## Defect formation energy and maximum shift of a host atom computed for a set of point defects in crystals that contain niobium

The table below lists the defect formation energy and maximum shift of a host atom of 10 point defects in crystals that contain niobium, all calculated with PBE in the unnamed code.

| crystal | crystal structure | defect | defect formation energy (eV) | max. shift of a host atom (Å) |
|---|---|---|---|---|
| LaYNb2O8 | C2 | Nb vacancy (site 2 of 2), cell of 23 atoms | 16.7 | 0.529 |
| BaSrNb2O6 | P4/mmm | O vacancy (6-fold site), cell of 29 atoms | 6.0 | 0.067 |
| Li4Nb3Mn3Te2O16 | Cm | O vacancy (site 2 of 12), cell of 27 atoms | 3.4 | 0.387 |
| HfTaNb2C3 | R3m | Hf vacancy, cell of 27 atoms | 3.8 | 0.114 |
| TiNb3C2N2 | P-6m2 | C vacancy, cell of 31 atoms | 0.9 | 0.084 |
| Ta2NbCN2 | Pm | C vacancy, cell of 35 atoms | 1.0 | 0.068 |
| TaNb2VC3 | R3m | Nb vacancy (3-fold site), cell of 27 atoms | 3.9 | 0.137 |
| Ba2NbFeO6 | Amm2 | O vacancy (next to 1 Nb), cell of 29 atoms | 3.6 | 0.205 |
| TaNb3C3 | R3m | Ta vacancy, +1.5% biaxial strain in the (0001) plane, cell of 27 atoms | 4.3 | 0.115 |
| TaNb2P3 | P-6m2 | P-on-Nb antisite, cell of 24 atoms | 4.5 | 0.077 |

- No crystal in the table has a defect formation energy above that of the Nb vacancy in LaYNb2O8 (16.7 eV) or below that of the C vacancy in TiNb3C2N2 (0.9 eV).
- Do not look for a trend between the defect formation energy and the maximum shift of a host atom here, because the table does not show one.
- The 4 crystals that contain oxygen have a mean defect formation energy of 7.4 eV. The others average 3.1 eV.

All defects here are neutral. Their energies refer to atoms exchanged with the pure elements.